Computed band gap on the k-point mesh, formation energy, maximum atomic spin moment and volume per atom of crystals that contain silver

I calculated the band gap on the k-point mesh, formation energy, maximum atomic spin moment and volume per atom of 8 crystals that contain silver with PBE+U in VASP 6.6.1. The results are in the table. Zero stands for any gap under 0.1 eV.

| crystal | structure | gap on the k-point mesh (eV) | formation energy (eV/atom) | max. spin moment of an atom (μB) | volume per atom (Å³) |
|---|---|---|---|---|---|
| CaCrAg2F7 | Ima2 | 1.9 | -2.70 | 2.92 | 15.89 |
| NaFe4Ag3F12 | Pm | 1.5 | -2.21 | 3.77 | 13.44 |
| MnAg5F8 | P-1 | 0.8 | -1.65 | 3.88 | 16.47 |
| V3GaAg2O8 | C2/m | 0.7 | -1.90 | 1.91 | 12.13 |
| MnCdAgF6 | C2/c | 0.7 | -2.31 | 3.87 | 14.85 |
| Mn3Ag2SnO8 | Cmc2_1 | 0.2 | -1.54 | 3.98 | 12.45 |
| NbMn3Ag2O8 | C2/m | 0.0 | -1.82 | 3.99 | 12.89 |
| Mn2AgO4 | spinel | 0.0 | -1.53 | 3.91 | 12.17 |

In most cases, the crystal with the larger band gap on the k-point mesh has the lower formation energy. MnAg5F8 and V3GaAg2O8 go against this. The band gap on the k-point mesh of MnAg5F8 is larger (0.8 eV against 0.7 eV), but its formation energy is higher (-1.65 eV/atom against -1.90 eV/atom).